### Computed band gap, Debye temperature and Poisson's ratio of crystals that contain selenium

For 6 crystals that contain selenium, the band gap, Debye temperature and Poisson's ratio given here were computed with PBEsol, using VASP.

| crystal | structure | band gap (eV) | elastic Debye temperature (K) | Poisson's ratio |
|---|---|---|---|---|
| Be4Te3Se | P-43m | 1.81 | 353.15 | 0.22 |
| Mg2GaCuSe4 | I-42m | 0.95 | 248.74 | 0.35 |
| ZnHgSe2 | R3m | 0.00 | 189.96 | 0.35 |
| Zn2SeS | R3m | 1.43 | 308.87 | 0.31 |
| TaSe4 | P4/mcc | 0.00 | 261.23 | 0.23 |
| AgBiSe2 | R-3m | 0.89 | 191.06 | 0.35 |

Crystals with a larger band gap tend to have a higher Debye temperature as well, though the trend is not strict. Not every pair follows it, however. For AgBiSe2 the band gap is 0.89 eV and for TaSe4 it is 0.00 eV, so AgBiSe2 has the larger band gap, but its Debye temperature of 191.06 K is lower than the 261.23 K found for TaSe4.